### Computed band gaps for crystals that contain sodium

Listed below are 10 crystals that contain sodium together with their band gaps, as calculated with HSE06 using Quantum ESPRESSO 7.5. All calculations start from structures relaxed beforehand with PBEsol. The mean atomic mass follows from the chemical formula, so it does not depend on the calculations.

\begin{tabular}{lrrr}
\hline
crystal & structure & mean atomic mass (u) & band gap (eV) \\
\hline
NaAgO & P4/nmm & 49 & 0.679 \\
NaLiTaNbO6 & R3 & 40 & 4.409 \\
Na2CdSiS4 & I-42m & 39 & 2.918 \\
NaNbO3 & Amm2 & 33 & 3.393 \\
K5Na3S4 & P-43m & 33 & 3.295 \\
NaLiNb2O6 & R3 & 31 & 4.565 \\
Na2CrNiF7 & Imma & 26 & 5.101 \\
NaCNO & R3m & 16 & 5.876 \\
NaH & rock salt & 12 & 4.867 \\
NaLiH2 & P4/mmm & 8 & 4.757 \\
\hline
\end{tabular}

Among these crystals, NaCNO has the largest band gap, at 5.876 eV, and NaAgO the smallest, at 0.679 eV. Crystals with a larger band gap tend to have a lower mean atomic mass.

NaLiTaNbO6 and K5Na3S4 run against this tendency. NaLiTaNbO6 has the larger band gap of the two (4.409 eV and 3.295 eV), while its mean atomic mass is higher (40 u and 33 u). Likewise, Na2CrNiF7 has a larger band gap than NaLiH2 (5.101 eV versus 4.757 eV), while its mean atomic mass is higher, at 26 u against 8 u.